Calculated energy above the bulk, layer spacing and mean nearest-neighbour distance of sheets that contain nitrogen

For 7 sheets that contain nitrogen, this entry gives energy above the bulk, layer spacing and mean nearest-neighbour distance as obtained from MACE-MPA-0+D3(BJ) calculations in MACE.

| crystal | form | energy above the bulk (J/m²) | layer spacing (Å) | mean nearest-neighbour distance (Å) |
|---|---|---|---|---|
| ZrHf2TiBr4N4 | 2 layers | 0.22 | 8.5614 | 2.280 |
| ZrBrN | 3 layers | 0.22 | 8.5139 | 2.358 |
| Ti2BrN2Cl | 3 layers | 0.33 | 8.0813 | 2.175 |
| ZrHfN2Cl2 | 3 layers | 0.34 | 9.2442 | 2.335 |
| HfNCl | 2 layers | 0.38 | 9.2037 | 2.316 |
| BiAsN2F2 | 2 layers | 0.43 | 6.4170 | 1.841 |
| FeSn2C6N6 | 2 layers | 1.10 | 5.7275 | 1.362 |

The mean nearest-neighbour distance ranges from 1.362 Å for FeSn2C6N6 to 2.358 Å for ZrBrN. In most cases, a crystal whose mean nearest-neighbour distance is larger also has a larger layer spacing. ZrBrN runs against this tendency: its mean nearest-neighbour distance of 2.358 Å is larger than that of HfNCl (2.316 Å), yet its layer spacing, 8.5139 Å, is smaller than the 9.2037 Å of HfNCl.